Volume per atom, density and density of states near the Fermi level of selected crystals that contain tungsten

Calculation setup: PBEsol, code VASP. The table gives volume per atom, density and density of states near the Fermi level for 8 crystals that contain tungsten.

```
crystal	structure	volume per atom (Å³)	density (g/cm³)	DOS within 0.2 eV of the Fermi level (states/eV per atom)
CoCu4IrWMo	Amm2	12.73	12.80	0.960
RhW	Pmma	14.45	16.47	0.703
WGeO4	P4/mmm	9.63	9.21	0.540
WMo	Amm2	15.54	14.95	0.540
WP	I4_1md	14.31	12.47	0.527
WS2	P4_2/mnm	18.00	7.62	0.523
W6Mo	C2/m	15.68	18.14	0.482
TaW2	Fmmm	16.24	18.70	0.442
```

Of all entries, WS2 has the largest volume per atom, at 18.00 Å³. WGeO4 has the smallest, at 9.63 Å³. In most cases, the crystal with the larger volume per atom has the lower density of states near the Fermi level. RhW goes against this: its volume per atom is larger than that of WGeO4 (14.45 Å³ against 9.63 Å³), yet its density of states near the Fermi level is higher (0.703 states/eV per atom against 0.540 states/eV per atom).